Density of states near the Fermi level and Fermi velocity of crystals that contain titanium

Calculations with r2SCAN, run in GPAW 26.7.0, supplied the density of states near the Fermi level and Fermi velocity of the 16 crystals that contain titanium collected in the table below. All values refer to crystal structures that were relaxed beforehand with PBE.

```
crystal            DOS within 0.2 eV of the Fermi level (states/eV per atom)  mean Fermi velocity (×10⁵ m/s)
Ti2AlCu (Pmmm)                                                          0.90                             3.3
TiPt (Pmma)                                                             0.88                             3.7
TiW (P4/mmm)                                                            0.86                             5.1
TiAl (P4/mmm)                                                           0.79                             4.1
Ti2AlGa (Pmmm)                                                          0.74                             3.6
Ti2AlGa (P4/mmm)                                                        0.71                             4.0
TiSi2 (fluorite)                                                        0.70                             5.2
TiCoRuW (P4mm)                                                          0.57                             3.9
TiTaSi2 (R-3m)                                                          0.57                             4.3
TiH2 (fluorite)                                                         0.56                             2.0
TiAlCoMo (F-43m)                                                        0.53                             3.7
TiH (P4_2/mmc)                                                          0.48                             2.8
TiN (rock salt)                                                         0.41                             7.2
TiTe2 (CdI2 type)                                                       0.40                             4.0
TiSi (rock salt)                                                        0.25                             3.7
TiRu (CsCl type)                                                        0.23                             7.4
```

The density of states near the Fermi level spans a range from 0.23 states/eV per atom for TiRu up to 0.90 states/eV per atom for Ti2AlCu. No consistent relation between the Fermi velocity and the density of states near the Fermi level emerges from these values. Taken as a group, the 5 crystals that contain aluminium reach an average density of states near the Fermi level of 0.73 states/eV per atom, whereas the rest average 0.54 states/eV per atom.